The Young's modulus and bulk modulus in the following table are calculated values. They were obtained with PBEsol in GPAW 26.7.0 for 12 crystals that contain phosphorus. You do not need a calculation for the mean atomic mass: it is determined by the formula alone.

| crystal | mean atomic mass (u) | Young's modulus (GPa) | bulk modulus (GPa) |
|---|---|---|---|
| Li3P (Fm-3m) | 13 | 90.6 | 45.9 |
| Lu2VPO8 (I-4m2) | 47 | 161.4 | 149.5 |
| KSnPBr2 (P-6m2) | 70 | 23.1 | 27.5 |
| Al4AsP3 (I-42m) | 34 | 112.1 | 84.0 |
| Be2SiGeP4 (I-4) | 30 | 162.2 | 93.9 |
| BaPCl (Cc) | 68 | 31.2 | 34.5 |
| In2AsP (Pmn2_1) | 84 | 74.8 | 58.1 |
| LiIn3P2Te2 (P-4m2) | 84 | 42.0 | 41.7 |
| Sc2AsPO8 (I-4m2) | 27 | 197.4 | 160.6 |
| MgCd2AsP (P3m1) | 71 | 63.6 | 62.3 |
| ZnGeAsP (I2_12_12_1) | 61 | 113.0 | 76.4 |
| Al2In2SbP3 (Amm2) | 62 | 85.5 | 67.3 |

In most cases, the crystals whose Young's modulus is higher are also those whose bulk modulus is higher. Li3P and MgCd2AsP go against this tendency. The Young's modulus is 90.6 GPa for Li3P and 63.6 GPa for MgCd2AsP, so it is higher for Li3P, but the bulk modulus of Li3P is lower: 45.9 GPa compared with 62.3 GPa. Of all crystals in the table, Sc2AsPO8 has the highest Young's modulus (197.4 GPa), and KSnPBr2 has the lowest Young's modulus (23.1 GPa).